For 10 crystals that contain titanium, the volume per atom and formation energy were calculated with TM using VASP and are given below. The mean atomic mass is not a calculated result but follows from the chemical formula.

```
crystal,volume per atom (Å³),mean atomic mass (u),formation energy (eV/atom)
TiGeO3 (cubic perovskite),11.56,34,-2.09
ZrHfTiN3 (Imm2),11.09,60,-1.84
TiSi (NiAs type),14.64,38,-0.64
TiTaSi (P4/nmm),16.36,86,-0.59
TiTaSi4 (Amm2),14.18,57,-0.59
TiZnGaIr (F-43m),14.25,94,-0.55
TiAl (Pmma),15.86,37,-0.38
TiZn (CsCl type),15.04,57,-0.22
TiSn (NiAs type),21.47,83,-0.19
SrTiGaIr (F-43m),17.78,99,-0.10
```

Among these crystals, the volume per atom of TiSn is largest, at 21.47 Å³. That of ZrHfTiN3 is smallest, at 11.09 Å³. Crystals with a larger volume per atom tend to have a higher formation energy as well. The trend does not hold for TiTaSi and TiZn. Although the volume per atom of TiTaSi is larger (16.36 Å³ versus 15.04 Å³), its formation energy, -0.59 eV/atom, is lower than that of TiZn, -0.22 eV/atom.